### Worked example: ionisation energy and minimum direct gap of films that contain zinc

The table below lists the ionisation energy and minimum direct gap of 11 films that contain zinc, all calculated with PBE+D3(BJ) in CP2K 2026.2. Before the calculations, all structures were relaxed with a different method, PBEsol.

| crystal | crystal structure | film | ionisation energy (eV) | minimum direct gap (eV) |
|---|---|---|---|---|
| Mg5ZnO6(010) | Cmmm | 19.0 Å | 4.11 | 3.594 |
| Mg2ZnCdO4(11-20) | R-3m | 6.1 Å | 4.85 | 0.636 |
| Mg5Zn3Sn2O10(11-20) | – | 8 Å, Sn at the surface | 5.03 | 2.632 |
| Zn2SeS(010) | Pmc2_1 | 6.7 Å | 5.61 | 1.919 |
| MgZnO2(11-20) | P3m1 | 4.9 Å | 5.63 | 2.217 |
| MgZn2CdO4(010) | Cm | 5.0 Å | 5.70 | 1.575 |
| ZnO(10-10) | wurtzite | 11.2 Å | 5.84 | 0.934 |
| MgZn3O4(010) | Cm | 4.9 Å | 5.86 | 1.914 |
| Zn3CdO4(11-20) | P3m1 | 8.2 Å | 5.87 | 1.019 |
| CdZnS2(11-20) | R3m | 3.9 Å | 6.05 | 2.443 |
| Zn3HgS4(11-20) | P3m1 | 3.9 Å | 6.17 | 2.558 |

For these crystals, the ionisation energy and the minimum direct gap appear to vary independently of each other. Averaged over the 6 crystals that contain magnesium, the ionisation energy is 5.20 eV. For the remaining crystals the average is 5.91 eV. No crystal in the table exceeds Zn3HgS4(11-20) in ionisation energy (6.17 eV), and none falls below Mg5ZnO6(010) (4.11 eV).